Crystals that contain magnesium: computed Grüneisen parameter, band gap, heat capacity at 300 K and longitudinal speed of sound

We calculated the Grüneisen parameter, band gap, heat capacity at 300 K and longitudinal speed of sound of 6 crystals that contain magnesium. The method was PBEsol, and the program was Quantum ESPRESSO. The results are in the table.

| crystal | structure | Grüneisen parameter at 300 K | band gap (eV) | isobaric heat capacity at 300 K (J/(K·mol of atoms)) | longitudinal speed of sound (km/s) |
|---|---|---|---|---|---|
| Mg3PbS4 | Pm-3m | 2.252 | 0.00 | 24.4 | 5.48 |
| MgCdTe2 | P-4m2 | 0.413 | 1.41 | 23.9 | 3.40 |
| BaMg2As2 | P-3m1 | 1.272 | 1.03 | 23.9 | 4.76 |
| MgTe | zinc blende | 0.356 | 2.35 | 23.5 | 3.71 |
| Mg2TeSe | Cm | 0.324 | 1.99 | 23.3 | 4.00 |
| MgSiAsP | I2_12_12_1 | 0.284 | 1.08 | 21.6 | 5.99 |

MgTe had the largest band gap in the table, 2.35 eV. Mg3PbS4 had the smallest, 0.00 eV. A larger band gap generally went with a lower longitudinal speed of sound. This was a tendency, not a strict rule.

The tendency failed for MgTe and MgCdTe2. MgTe had a larger band gap (2.35 eV against 1.41 eV). But its longitudinal speed of sound of 3.71 km/s was higher than the 3.40 km/s of MgCdTe2. The 3 crystals that contain tellurium had a mean band gap of 1.92 eV. The others averaged 0.70 eV.